Listed below are the Young's modulus and mean nearest-neighbour distance of 14 crystals of space group Pmm2. All values were calculated with PBE using VASP.

| crystal | Young's modulus (GPa) | mean nearest-neighbour distance (Å) |
|---|---|---|
| AlGaPN | 164.6 | 2.084 |
| BaSrZr2O6 | 201.9 | 2.242 |
| Zn2Hg2SeS3 | 57.1 | 2.448 |
| AlGaInAsP2 | 98.2 | 2.433 |
| Al3InSb4 | 66.3 | 2.716 |
| TaNb3N4 | 571.0 | 2.209 |
| ZnCd3Se4 | 46.1 | 2.586 |
| Ni2SiGe | 106.5 | 2.368 |
| ZnRuB4 | 280.9 | 1.897 |
| Al2Ga2AsP3 | 116.2 | 2.395 |
| Al3InSbAs2P | 86.5 | 2.479 |
| AlGaIn2Sb4 | 57.8 | 2.753 |
| Zn2Cd2Te3Se | 46.3 | 2.655 |
| CaCdAsBr | 14.8 | 2.718 |

The Young's modulus mostly decreases as the mean nearest-neighbour distance increases. This does not hold for AlGaIn2Sb4 and ZnCd3Se4. The mean nearest-neighbour distance of AlGaIn2Sb4 is larger, 2.753 Å against 2.586 Å, while its Young's modulus is higher, 57.8 GPa against 46.1 GPa. The mean Young's modulus is 35.7 GPa for the 3 crystals that contain cadmium and 164.3 GPa for all others in the table.